## Volume per atom and formation energy calculated for crystals that contain zirconium

The following table contains volume per atom and formation energy for 12 crystals that contain zirconium. The values were calculated with UPET at the PET-OMat-S level. The column of mean atomic masses is taken from the formulas and does not stem from the calculations.

```
crystal,mean atomic mass (u),volume per atom (Å³),formation energy (eV/atom)
ZrNb2 (I4/mmm),92,19.89,0.0325
ZrAg (CsCl type),100,20.48,0.0079
ZrCu5 (F-43m),68,13.52,-0.1325
ZrCu (Cmcm),77,17.50,-0.1421
Zr4Hf8AlGa3 (Fmm2),127,20.88,-0.1501
ZrNi2PtSi4 (Pm),65,14.80,-0.5009
ZrSiN2 (Pmmn),37,10.10,-0.8138
SrZrPd2Sb2 (R3m),106,24.98,-0.8291
ZrHfSi2 (Pmc2_1),81,17.44,-0.8770
ZrHfSi2 (P2_1/c),81,17.44,-0.8772
Zr2TaNbN4 (P-6m2),64,11.39,-1.4276
Zr8C3N5 (Cm),52,12.50,-1.5178
```

- The mean atomic mass is mostly higher where the volume per atom is larger.
- This tendency is not followed by ZrCu and ZrHfSi2 (Pmc2_1). Although ZrCu has the larger volume per atom (17.50 Å³ against 17.44 Å³), its mean atomic mass is lower (77 u against 81 u).
- Averaged over the 3 crystals that contain nitrogen, the volume per atom is 11.33 Å³. For the other crystals the average is 18.55 Å³.

It cannot be concluded from calculations of this kind that all of these crystals can be made. Some exist only on paper.